**Calculated density of states near the Fermi level, Fermi velocity and formation energy of crystals that contain chlorine**

For this report I calculated the density of states near the Fermi level, Fermi velocity and formation energy of 9 crystals that contain chlorine, using PBE in VASP, and the results are gathered in the table below.

```
crystal   structure  DOS within 0.2 eV of the Fermi level (states/eV per atom)  mean Fermi velocity (×10⁵ m/s)  formation energy (eV/atom)
Cd2SbCl        R-3m                                                        0.3                            6.80                     −0.2859
LiInAsCl      P-6m2                                                        1.1                            2.27                     −0.4027
Zr2NCl        P-6m2                                                        0.4                            3.96                     −1.0913
CdHgAsCl       P3m1                                                        0.2                            2.90                     −0.2728
Y2ClF           R3m                                                        1.7                            1.26                     −1.9726
LiInPCl       P-6m2                                                        0.9                            2.23                     −0.3763
MgCuPCl      P4/mmm                                                        0.7                            3.72                     −0.3798
Co2PCl        P-4m2                                                        1.2                            1.49                      0.0236
V2Cl           C222                                                        1.0                            2.30                     −0.1500
```

Y2ClF comes out with the highest density of states near the Fermi level in the table, 1.7 states/eV per atom, whilst CdHgAsCl has the lowest density of states near the Fermi level, 0.2 states/eV per atom. Broadly speaking, the density of states near the Fermi level falls as the Fermi velocity rises, though there are some exceptions. One exception concerns Zr2NCl and CdHgAsCl. The Fermi velocity is higher for Zr2NCl (3.96 ×10⁵ m/s) than for CdHgAsCl (2.90 ×10⁵ m/s), while the density of states near the Fermi level of Zr2NCl, at 0.4 states/eV per atom, is higher than that of CdHgAsCl, at 0.2 states/eV per atom. This type of calculation does not establish that every crystal listed can be made. Some of them exist only on paper.